# A comparison of degree of spin polarisation near the Fermi level, net spin moment per atom and density of states near the Fermi level in crystals of space group P-4m2

Calculations with SCAN in VASP 6.6.1 provided the degree of spin polarisation near the Fermi level, net spin moment per atom and density of states near the Fermi level of 8 crystals of space group P-4m2, which are presented in the following table. All structures were first relaxed using PBE, and the present calculations were performed on these relaxed structures. The mean atomic mass requires no calculation of the kind reported here, since it is fixed by the chemical formula.

| crystal | degree of spin polarisation (%) | net moment per atom (μB) | mean atomic mass (u) | DOS within 0.2 eV of the Fermi level (states/eV per atom) |
|---|---|---|---|---|
| Fe2Ni3Au3 | 68.2 | 1.106 | 109.83 | 0.838 |
| Fe2Co3Ni3 | 54.2 | 1.628 | 58.07 | 0.639 |
| Fe2Ni3Pt3 | 49.5 | 1.312 | 109.13 | 0.557 |
| TiNbO4 | 98.3 | 0.167 | 34.13 | 0.542 |
| MnCoCu3Pd3 | 73.5 | 0.896 | 77.97 | 1.064 |
| MnCoNi3Pd3 | 68.1 | 1.178 | 76.15 | 0.829 |
| RbMnCuN2 | 100.0 | 0.600 | 46.39 | 0.325 |
| MnFeNi3Pd3 | 44.6 | 1.304 | 75.77 | 0.504 |

In the majority of cases, the crystals of higher mean atomic mass are also those of higher density of states near the Fermi level. An exception is Fe2Ni3Pt3. Its mean atomic mass (109.13 u) is higher than that of MnCoNi3Pd3 (76.15 u), yet its density of states near the Fermi level, 0.557 states/eV per atom, is lower than the 0.829 states/eV per atom of MnCoNi3Pd3.